Crystals of three elements: calculated Poisson's ratio and formation energy

In this example we consider 19 crystals of three elements. For each of them the Poisson's ratio and formation energy were calculated at the SevenNet-0 level using SevenNet, and the results are collected in the following table.

\begin{tabular}{lrr}
\hline
crystal & Poisson's ratio & formation energy (eV/atom) \\
\hline
MnCoAs4 (P2/m) & 0.38 & -0.327 \\
ZrHf3Mn8 (P3m1) & 0.43 & -0.256 \\
Ni2AuSn3 (P6\_3/mmc) & 0.39 & -0.267 \\
Al2AsP (R3m) & 0.31 & -0.570 \\
La2CdS4 (spinel) & 0.33 & -1.663 \\
Rh2SiGe (P2\_1/c) & 0.39 & -0.701 \\
Co2NiAg (P4mm) & 0.37 & 0.190 \\
LiGa2Co (Heusler) & 0.42 & -0.313 \\
Mo2AsP (Pmn2\_1) & 0.38 & -0.532 \\
Pd4SeS7 (R3) & 0.46 & -0.209 \\
YGaO3 (R3c) & 0.29 & -2.695 \\
ScNbO4 (Cmmm) & 0.31 & -3.002 \\
ScHfB4 (Immm) & 0.30 & -0.954 \\
Al3InO6 (Pc) & 0.28 & -2.573 \\
SnPb2O6 (C2/m) & 0.30 & -1.039 \\
Co2SiGe (P2\_1) & 0.33 & -0.413 \\
MgIn2O4 (spinel) & 0.33 & -1.907 \\
Hf3MoN4 (P-6m2) & 0.36 & -1.367 \\
FeCo3Ni4 (P2/m) & 0.35 & -0.013 \\
\hline
\end{tabular}

Among these crystals, the Poisson's ratio is highest for Pd4SeS7 and lowest for Al3InO6, with values of 0.46 and 0.28 respectively. When we compare formation energy and Poisson's ratio, we find that the two tend to rise together: a higher formation energy mostly goes with a higher Poisson's ratio. Not every crystal fits this picture. For FeCo3Ni4 the formation energy is -0.013 eV/atom, which is higher than the -0.701 eV/atom of Rh2SiGe, but for Rh2SiGe the Poisson's ratio is 0.39, and that of FeCo3Ni4, 0.35, is lower. If we separate the 5 crystals that contain oxygen from the rest, we find an average Poisson's ratio of 0.30 for this group and 0.37 for the remaining crystals.